Table of densities of states near the Fermi level, calculated with PBEsol in GPAW 26.7.0, covering 11 crystals that contain silver. The mean atomic mass needs no calculation beyond the formula.

| crystal | DOS within 0.2 eV of the Fermi level (states/eV per atom) | mean atomic mass (u) |
|---|---|---|
| Ag3Sb (P-6m2) | 0.342 | 111.3 |
| LaAgSb2 (P4/nmm) | 0.264 | 122.6 |
| NiAg (P-3m1) | 1.102 | 83.3 |
| ZnAgAs (half-Heusler) | 0.132 | 82.7 |
| Li4AlAgAu2 (R-3m) | 0.316 | 69.6 |
| Ag3Au (P6_3/mmc) | 0.302 | 130.1 |
| TiAg3 (I4/mmm) | 0.801 | 92.9 |
| Sc2HfNbAg4 (Pmm2) | 0.973 | 99.1 |
| ZrAgSi2 (P4/nmm) | 0.407 | 63.8 |
| CdAg3 (Pnnm) | 0.269 | 109.0 |
| Li5AlAgSn (R3m) | 0.326 | 36.0 |

Range of density of states near the Fermi level: from 0.132 states/eV per atom for ZnAgAs up to 1.102 states/eV per atom for NiAg. Between the mean atomic mass and the density of states near the Fermi level there is no clear connection in this set. Similar mean atomic mass, different density of states near the Fermi level: NiAg has 83.3 u and 1.102 states/eV per atom, ZnAgAs has 82.7 u and 0.132 states/eV per atom.